## Values of formation energies for crystals with the rock-salt structure

We calculated formation energies for 9 crystals with the rock-salt structure. The method was RPA@r2SCAN and the program was VASP 6.6.1. The results are collected in the table below. Before these calculations, each structure had been relaxed with r2SCAN. Unlike the other columns, the mean atomic mass was not computed. It is simply read off from the formula.

```
crystal  mean atomic mass (u)  formation energy (eV/atom)
ZnTe                    96.49                      -0.280
SrO                     51.81                      -3.033
GaSb                    95.74                       0.038
NbS                     62.48                      -0.704
CuO                     39.77                      -0.541
AlN                     20.49                      -1.463
InAs                    94.87                      -0.100
TaP                    105.96                      -0.485
SnTe                   123.16                      -0.252
```

On the whole, a higher formation energy goes with a higher mean atomic mass in this table. A few crystals may not follow this. The tendency does not hold everywhere. Take InAs and TaP. The formation energy of InAs is -0.100 eV/atom and that of TaP is -0.485 eV/atom, so InAs has the higher formation energy. Even so, the mean atomic mass of InAs is lower than that of TaP, 94.87 u compared with 105.96 u. For the formation energy, the two ends of the range are GaSb and SrO. GaSb sits at the top with 0.038 eV/atom, and SrO sits at the bottom with -3.033 eV/atom.